## Crystals that contain gallium: Young's modulus and longitudinal speed of sound

The numbers below are calculated, not measured: Young's modulus and longitudinal speed of sound for 14 crystals that contain gallium, obtained with GFN1-xTB in tblite.

| crystal | structure | Young's modulus (GPa) | longitudinal speed of sound (km/s) |
|---|---|---|---|
| GaB3P4 | P-43m | 195.1 | 8.444 |
| Al2GaAsP2 | Cm | 90.5 | 5.895 |
| VGa3O7 | R3m | 68.6 | 5.415 |
| ScGa3O6 | R-3 | 74.1 | 5.356 |
| Ga10SbAsP8 | Pm | 90.3 | 5.274 |
| Ga4SbP3 | Amm2 | 85.2 | 5.061 |
| AlGa2As2P | I-4m2 | 81.5 | 4.981 |
| Ga5InAs3P3 | Cm | 84.9 | 4.873 |
| Al2Ga4SbAs3P2 | Cm | 76.0 | 4.827 |
| Al2Ga2SbAs2P | P2 | 70.2 | 4.768 |
| Al2Ga2SbAs2P | Ama2 | 68.1 | 4.739 |
| Al3Ga4As7 | Cm | 75.2 | 4.668 |
| Al2Ga4SbAs5 | P3m1 | 52.0 | 4.216 |
| AlGa3TlAs5 | R3m | 58.9 | 3.874 |

Looking down the columns, crystals with a higher Young's modulus usually also show a higher longitudinal speed of sound. For Ga5InAs3P3 and VGa3O7, the Young's modulus is 84.9 GPa and 68.6 GPa, and the longitudinal speed of sound is 4.873 km/s and 5.415 km/s. Here the crystal with the higher Young's modulus has the lower longitudinal speed of sound, against the tendency. If you sort by longitudinal speed of sound, GaB3P4 comes out on top with 8.444 km/s and AlGa3TlAs5 at the bottom with 3.874 km/s.

These numbers do not show which of the crystals can be made. Some of them have so far only been described on paper.